Computed mean nearest-neighbour distances of crystals that contain gold

The table lists mean nearest-neighbour distances for 11 crystals that contain gold, calculated at the PBEsol level with the unnamed code. The mean atomic mass needs no calculation of the crystal and is derived from the formula alone.

```
crystal,structure,mean nearest-neighbour distance (Å),mean atomic mass (u)
AuP2,P2_1/c,2.2651,86
CuAu,Pmma,2.6352,130
ZnAu,P4/nmm,2.6404,131
ZnAu,Pmma,2.7084,131
AuRh,P4/nmm,2.6827,150
AuPd,P4/mmm,2.7378,152
InAu,NiAs type,2.8013,156
InAu2Sn,P-6m2,2.8098,157
InAu2Sn,P-3m1,2.8056,157
AuSn,rock salt,2.8238,158
TaAu,P4/mmm,2.8682,189
```

As a rule, though not strictly, mean atomic masses and mean nearest-neighbour distances rise together in this table. Compare AuRh with ZnAu (Pmma): the mean atomic mass is 150 u against 131 u, while the mean nearest-neighbour distance is 2.6827 Å against 2.7084 Å, so the mean nearest-neighbour distance of AuRh is smaller despite its higher mean atomic mass.